Calculated values of distance to the site's neighbours and density of states near the Fermi level across point defects in crystals that contain niobium

Below we give the distance to the site's neighbours and density of states near the Fermi level for 7 point defects in crystals that contain niobium, as calculated with WC in GPAW.

| crystal | crystal structure | defect | mean distance to neighbours (Å) | DOS within 0.4 eV of the Fermi level (states/eV per atom) |
|---|---|---|---|---|
| NbRh3 | Cu3Au type | 16.7% Pd | 2.74 | 0.6 |
| Nb3Ir | Pm-3n | 25% Pt | 2.88 | 0.8 |
| Nb | bcc | 12.5% V | 2.81 | 1.4 |
| NbSeS | – | 25% P, sheet | 2.45 | 0.8 |
| NbN | WC type | 25% Sn, +0.75% biaxial strain in the (0001) plane | 2.33 | 0.3 |
| TiNbN2 | Pmm2 | 25% C | 2.20 | 0.7 |
| Ta2NbN3 | P-62c | 25% V | 2.11 | 0.2 |

Nb3Ir with 25% Pt has the largest distance to the site's neighbours in the table (2.88 Å), and Ta2NbN3 with 25% V has the smallest distance to the site's neighbours (2.11 Å). A larger distance to the site's neighbours mostly goes with a higher density of states near the Fermi level in this set.

NbRh3 with 16.7% Pd and NbSeS with 25% P illustrate a departure: the distance to the site's neighbours is 2.74 Å for NbRh3 with 16.7% Pd and 2.45 Å for NbSeS with 25% P, but the density of states near the Fermi level of NbRh3 with 16.7% Pd (0.6 states/eV per atom) is lower than that of NbSeS with 25% P (0.8 states/eV per atom). We split the table into the 3 crystals that contain nitrogen and the others. Their mean distance to the site's neighbours is 2.21 Å and 2.72 Å, respectively.